Calculated density, mean nearest-neighbour distance and formation energy for crystals that contain tungsten

The following density, mean nearest-neighbour distance and formation energy of 14 crystals that contain tungsten were calculated with VASP 6.6.1 at the r2SCAN+D3(BJ) level. Mean atomic masses are taken from the formulas, not from the calculations.

```
crystal,mean atomic mass (u),density (g/cm³),mean nearest-neighbour distance (Å),formation energy (eV/atom)
NbW3Se7S (Pm),102.44,8.207,2.54,-0.6238
WTeSe (Pm),130.14,9.318,2.59,-0.3352
W2SeS3 (P3m1),90.47,8.091,2.43,-0.8813
ZrTaW2S8 (Pmm2),74.69,6.414,2.43,-1.1421
TaNbW2SeS7 (Pm),78.74,6.882,2.44,-1.0676
TaW3S8 (Pmm2),82.41,7.494,2.41,-1.0423
W2Te3Se (P2_1/m),138.24,9.204,2.68,-0.2267
TaW3Se8 (Pmm2),113.69,9.047,2.54,-0.6827
WMoTe4 (P2_1/m),131.70,8.442,2.74,-0.2016
W3SnTe5Se3 (Pm),128.76,8.556,2.68,-0.1126
NbW3Se8 (Pm),106.35,8.383,2.55,-0.5998
TiW3Te4S4 (Pm),103.17,7.702,2.52,-0.5628
WMoSeS3 (P3m1),75.82,6.798,2.42,-0.9188
W3MoS12 (P4),64.51,4.498,2.18,-0.4729
```

The mean atomic mass tends to follow the mean nearest-neighbour distance: a larger mean nearest-neighbour distance usually comes with a higher mean atomic mass. ZrTaW2S8 and TaW3S8 go against this tendency: ZrTaW2S8 has the larger mean nearest-neighbour distance (2.43 Å against 2.41 Å), yet its mean atomic mass is lower (74.69 u against 82.41 u). The mean nearest-neighbour distance ranges from 2.18 Å for W3MoS12 to 2.74 Å for WMoTe4.